This table holds calculated values, not measured ones: the mean nearest-neighbour distance and band gap of 14 crystals that contain barium, obtained with PBEsol in the unnamed code. The column for mean atomic mass needs no calculation. It follows from the formula of each crystal.

```
crystal,structure,mean nearest-neighbour distance (Å),mean atomic mass (u),band gap (eV)
BaAlBO3F2,P-62c,1.730,33,6.311
Ba2Sc3GaO8,P3,2.028,43,3.257
BaCaRu2O6,P4/mmm,2.108,48,0.000
BaZr2GeO6,Pmm2,2.119,49,3.105
Ba2Sr2HfTi2NbO12,P-4m2,2.137,50,0.000
Ba4Zr3TiO12,Im-3m,2.213,53,2.643
Ba3SrNb2O9,P-3m1,2.157,55,3.062
Ba3ZrPb2O9,P4/mmm,2.284,71,0.000
BaHf2PbO6,I4mm,2.178,80,3.412
Ba2MgInSiGe,Cm,2.944,86,0.000
Ba2CuSe3,P-6,2.580,96,0.000
BaBiIO2,Cmcm,2.568,101,2.885
Ba2Mn2Bi2O,P6_3/mmc,2.546,117,0.000
BaMoSb2,I4/mmm,2.978,119,0.000
```

I find the largest mean nearest-neighbour distance for BaMoSb2, 2.978 Å, and the smallest for BaAlBO3F2, 1.730 Å. On the whole, the mean nearest-neighbour distance is larger where the mean atomic mass is higher, though not in every case. Compare Ba2Mn2Bi2O with Ba2MgInSiGe. Although Ba2Mn2Bi2O has the higher mean atomic mass, 117 u against 86 u, its mean nearest-neighbour distance of 2.546 Å is smaller than that of Ba2MgInSiGe, 2.944 Å.